### Results for crystals of space group R3 that contain oxygen: elastic constant C11, maximum zone-centre phonon frequency without LO shift and lattice parameter c

The table lists elastic constant C11, maximum zone-centre phonon frequency without LO shift and lattice parameter c for 6 crystals of space group R3 that contain oxygen, calculated with LDA in the unnamed code.

| crystal | C11 (GPa) | max. phonon at Γ, no LO shift (cm⁻¹) | c (Å) |
|---|---|---|---|
| KNaTaNbO6 | 246.5 | 942.7 | 13.643 |
| NaLiTaNbO6 | 224.0 | 924.1 | 13.648 |
| NaTaNbCuO6 | 313.7 | 889.2 | 13.800 |
| YAl3O6 | 405.4 | 764.1 | 13.031 |
| ScAlGa2O6 | 393.0 | 694.5 | 13.448 |
| ScAlGaInO6 | 368.8 | 684.4 | 13.597 |

Crystals with a higher maximum zone-centre phonon frequency without LO shift tend to have a lower elastic constant C11, though not in every case. The comparison of YAl3O6 with ScAlGaInO6 runs against the tendency: the maximum zone-centre phonon frequency without LO shift of YAl3O6 is higher (764.1 cm⁻¹ against 684.4 cm⁻¹), whereas its elastic constant C11 is higher (405.4 GPa against 368.8 GPa). Of the crystals in the table, 3 contain niobium. Their mean maximum zone-centre phonon frequency without LO shift is 918.7 cm⁻¹, against 714.3 cm⁻¹ for the others.